In the following table, 6 crystals of three elements are compared by their net spin moment per atom and degree of spin polarisation near the Fermi level. These values come from calculations with PBE+U in VASP 6.6.1. Before these calculations, the crystal structures were relaxed with PBEsol, which is another method. It should be said that the mean atomic mass is taken from the formula and not from the calculations.

| crystal | net moment per atom (μB) | mean atomic mass (u) | degree of spin polarisation (%) |
|---|---|---|---|
| TiVO4 (Cmmm) | 0.17 | 27.1 | 100.00 |
| Mn2SeO (R-3m) | 2.45 | 51.2 | 2.53 |
| Fe2SeO (R-3m) | 1.85 | 51.7 | 58.97 |
| Cr2SeO (R-3m) | 2.00 | 49.7 | 99.99 |
| CaFeO2 (P4/mmm) | 0.97 | 32.0 | 16.48 |
| HoOs2Sn2 (I4/mmm) | 0.83 | 156.6 | 2.36 |

The degree of spin polarisation near the Fermi level and the mean atomic mass tend to move in opposite directions, so a higher degree of spin polarisation near the Fermi level usually comes with a lower mean atomic mass. An exception is Fe2SeO: its degree of spin polarisation near the Fermi level is higher than that of Mn2SeO (58.97 % against 2.53 %), yet its mean atomic mass is higher (51.7 u against 51.2 u). TiVO4 has the highest degree of spin polarisation near the Fermi level in the table (100.00 %), while the lowest degree of spin polarisation near the Fermi level belongs to HoOs2Sn2 (2.36 %).